For 6 crystals of space group P4/mmm we calculated the elastic constant C44 and volume per atom with PET-MAD-S 1.6, using UPET 0.3.1, and collected the results in the table below.

```
crystal     C44 (GPa)  volume per atom (Å³)
Cs2AgAsBr6         10                33.063
CdSnTeS            21                26.575
TiAl2Ag            59                16.143
IrWO6              66                13.441
Ag3Au              40                17.548
Pb2SbBr             1                33.250
```

Of the crystals listed, Pb2SbBr has the largest volume per atom (33.250 Å³) and IrWO6 the smallest (13.441 Å³). Without a single exception, a crystal that ranks higher than another in elastic constant C44 ranks lower in volume per atom.